**Density of states near the Fermi level and net spin moment per atom in films that contain silicon**

We use Quantum ESPRESSO to calculate, with PBEsol, the density of states near the Fermi level and net spin moment per atom of 8 films that contain silicon. The table collects the results.

| crystal | crystal structure | film | DOS within 0.2 eV of the Fermi level (states/eV per atom) | net moment per atom (μB) |
|---|---|---|---|---|
| MnCo2Si(110) | – | 8 Å, Co at the surface | 0.714 | 1.110 |
| FeCoSi(110) | – | 8 Å, Fe at the surface | 0.873 | 1.075 |
| LaMn2Si2(101) | I4/mmm | 11.1 Å | 0.776 | 0.856 |
| CdCoIrSi(110) | P4mm | 4.0 Å | 1.190 | 0.385 |
| VNi2RuSi4(110) | – | 8 Å, V at the surface | 0.493 | 0.203 |
| VSi2(0001) | P6_422 | 10.6 Å | 0.659 | 0.192 |
| FeNi3Si4(001) | – | 9 Å, Fe at the surface | 0.472 | 0.116 |
| Co3Ni2Si10(110) | – | 10 Å, Ni at the surface | 0.487 | 0.000 |

We find the largest net spin moment per atom for MnCo2Si(110), at 1.110 μB, and the smallest net spin moment per atom for Co3Ni2Si10(110), at 0.000 μB. The net spin moment per atom and the density of states near the Fermi level mostly go up together in this table. The tendency fails for MnCo2Si(110) against CdCoIrSi(110): the net spin moment per atom of MnCo2Si(110) is larger (1.110 μB versus 0.385 μB), and still its density of states near the Fermi level is lower (0.714 states/eV per atom versus 1.190 states/eV per atom). If we take the 3 crystals that contain nickel, their net spin moment per atom averages 0.106 μB. The rest average 0.724 μB.